# Mean nearest-neighbour distance, density and density of states near the Fermi level of crystals of three elements

Below are 12 crystals of three elements. The mean nearest-neighbour distance, density and density of states near the Fermi level in the table come from PBEsol calculations run in VASP 6.6.1.

| crystal | mean nearest-neighbour distance (Å) | density (g/cm³) | DOS within 0.2 eV of the Fermi level (states/eV per atom) |
|---|---|---|---|
| Al2Ni2Cu (P3m1) | 2.3682 | 6.0 | 0.548 |
| TaNbMo2 (P4/mmm) | 2.7655 | 11.9 | 0.587 |
| Mn3Zn4Ni (Cmmm) | 2.5619 | 8.0 | 0.695 |
| AlCoO3 (cubic perovskite) | 1.9545 | 4.7 | 0.734 |
| InNiPd (P4/nmm) | 2.6500 | 9.9 | 0.568 |
| TaNbSe8 (P422) | 2.5617 | 6.8 | 0.260 |
| InPt2Bi (Pmn2_1) | 2.7574 | 14.9 | 0.492 |
| Ti4CrN5 (I4/m) | 2.0545 | 5.7 | 0.449 |
| Al3CoIr4 (P3m1) | 2.5318 | 13.9 | 0.629 |
| NbAlC2 (P4/mmm) | 2.1777 | 5.8 | 0.238 |
| Ni2SbAs (P-6m2) | 2.4554 | 8.5 | 0.511 |
| Hf4WSi5 (R-3m) | 2.6015 | 9.6 | 0.291 |

InPt2Bi has the highest density in the table at 14.9 g/cm³, and AlCoO3 the lowest density at 4.7 g/cm³. There is a tendency for the density to be higher where the mean nearest-neighbour distance is larger.

Compare Hf4WSi5 with Al3CoIr4: at 2.6015 Å against 2.5318 Å, the mean nearest-neighbour distance of Hf4WSi5 is larger, while its density of 9.6 g/cm³ is lower than the 13.9 g/cm³ of Al3CoIr4. TaNbSe8 and Al3CoIr4 have nearly the same mean nearest-neighbour distance (2.5617 Å and 2.5318 Å), but clearly different densities: 6.8 g/cm³ and 13.9 g/cm³.